## Calculated distance to the site's neighbours, substitution energy and change in volume per atom for phosphorus-doped crystals that contain sulfur

The distance to the site's neighbours, substitution energy and change in volume per atom given here for 18 phosphorus-doped crystals that contain sulfur were obtained by calculation, using PBE as implemented in VASP.

| crystal | crystal structure | defect | mean distance to neighbours (Å) | substitution energy (eV) | change in volume (%) |
|---|---|---|---|---|---|
| CdHgS2 | P3m1 | P-doped, cell of 36 atoms | 2.4932 | 1.5 | -0.126 |
| Al2CS | R3m | P-doped, −2% biaxial strain in the (0001) plane, cell of 28 atoms | 2.2952 | -0.1 | 0.869 |
| MoSn3S8 | R-3m | P-doped, cell of 24 atoms | 2.6439 | 1.3 | 0.127 |
| Au2S | Pn-3m | P-doped, cell of 24 atoms | 2.2852 | 1.1 | 0.407 |
| Li8S3O | Pm-3m | P-doped, cell of 48 atoms | 2.5064 | 4.2 | 4.222 |
| Cd5Te4S | R3m | P-doped, cell of 30 atoms | 2.5292 | 1.5 | -2.206 |
| Hf2CS | R-3m | P-doped, cell of 28 atoms | 2.6494 | 0.5 | 0.063 |
| Al4Te2SeS | Pm | P-doped, cell of 32 atoms | 2.3451 | 1.7 | 0.590 |
| Mg2SeS | P3m1 | P-doped, cell of 32 atoms | 2.5371 | 2.8 | -0.302 |
| Ca2ZrHfS6 | R3 | P-doped, cell of 30 atoms | 2.8371 | 2.6 | 0.621 |
| MgZn2SeS2 | P3m1 | P-doped, +1.5% biaxial strain in the (0001) plane, cell of 24 atoms | 2.3695 | 2.0 | -0.014 |
| Pd2Te2SeS | Pm | P-doped, cell of 24 atoms | 2.5250 | 0.5 | -1.484 |
| CaS | zinc blende | P-doped, cell of 32 atoms | 2.8322 | 3.6 | 0.761 |
| Zr2CS | P6_3/mmc | P-doped, cell of 32 atoms | 2.4930 | 0.3 | 2.555 |
| Zn5HgSe3S3 | P3m1 | P-doped, cell of 36 atoms | 2.4212 | 1.4 | -0.121 |
| Zn3Cd2SeS4 | R3m | P-doped, cell of 30 atoms | 2.3434 | 2.1 | -0.003 |
| TeS3 | Im-3m | P-doped, cell of 32 atoms | 2.4959 | -0.4 | -1.591 |
| Zn4SeS3 | Amm2 | P-doped, cell of 32 atoms | 2.3192 | 2.0 | -0.818 |

The substitution energy ranges from -0.4 eV for P-doped TeS3 to 4.2 eV for P-doped Li8S3O. In this table, the substitution energy and the distance to the site's neighbours show no clear relation to each other. If the table is split into the 3 crystals that contain carbon and the rest, the mean substitution energy is 0.2 eV for the first group and 1.9 eV for the second.